## Computed maximum zone-centre phonon frequency without LO shift, Fermi velocity and lattice parameter a of crystals of the CsCl type

The table lists 9 crystals of the CsCl type. For each, the maximum zone-centre phonon frequency without LO shift, Fermi velocity and lattice parameter a come from r2SCAN+rVV10 calculations run in VASP.

| crystal | max. phonon at Γ, no LO shift (cm⁻¹) | mean Fermi velocity (×10⁵ m/s) | a (Å) |
|---|---|---|---|
| HfPb | 119.8 | 3.40 | 3.578 |
| FePd | 183.9 | 3.48 | 3.030 |
| MgSc | 271.6 | 3.64 | 3.590 |
| CoPt | 202.2 | 4.58 | 3.015 |
| AlIr | 300.3 | 5.08 | 2.990 |
| LuAu | 89.8 | 8.06 | 3.483 |
| LiMg | 369.9 | 9.63 | 3.417 |
| MgAu | 207.2 | 13.66 | 3.256 |
| ZnAu | 145.5 | 15.26 | 3.138 |

Sorting by maximum zone-centre phonon frequency without LO shift does not sort the lattice parameter a in any recognizable way. MgSc has the largest lattice parameter a in the table (3.590 Å). The smallest lattice parameter a belongs to AlIr (2.990 Å).